# Computed band gap, formation energy and bulk modulus in crystals that contain oxygen

I ran PBEsol calculations in VASP for 8 crystals that contain oxygen. The table gives the resulting band gap, formation energy and bulk modulus for each of them. As is usual for PBEsol, the calculated band gaps tend to be smaller than the measured ones.

```json
[
  {"crystal": "Sr2CaPbO", "structure": "P4/mmm", "band gap (eV)": 0.00, "formation energy (eV/atom)": -1.548, "bulk modulus (GPa)": 50},
  {"crystal": "FeCoO2", "structure": "P4/mmm", "band gap (eV)": 0.00, "formation energy (eV/atom)": -0.753, "bulk modulus (GPa)": 198},
  {"crystal": "Mg3Pb2As2O2", "structure": "I4/mmm", "band gap (eV)": 0.00, "formation energy (eV/atom)": -0.980, "bulk modulus (GPa)": 69},
  {"crystal": "CdSnO2", "structure": "P4/mmm", "band gap (eV)": 0.00, "formation energy (eV/atom)": -0.980, "bulk modulus (GPa)": 123},
  {"crystal": "MgZnCd2O4", "structure": "R3m", "band gap (eV)": 0.25, "formation energy (eV/atom)": -1.508, "bulk modulus (GPa)": 113},
  {"crystal": "ScGa2Cu3O6", "structure": "C2/m", "band gap (eV)": 1.46, "formation energy (eV/atom)": -1.723, "bulk modulus (GPa)": 158},
  {"crystal": "LiNbO3", "structure": "cubic perovskite", "band gap (eV)": 1.67, "formation energy (eV/atom)": -2.515, "bulk modulus (GPa)": 196},
  {"crystal": "LaMg2TaO6", "structure": "R-3", "band gap (eV)": 4.29, "formation energy (eV/atom)": -2.987, "bulk modulus (GPa)": 157}
]
```

As a rule, where the band gap is larger, the formation energy is lower. Not every pair fits. The formation energy of MgZnCd2O4 is higher than that of Sr2CaPbO (-1.508 eV/atom against -1.548 eV/atom), although the band gap of MgZnCd2O4 is larger (0.25 eV against 0.00 eV).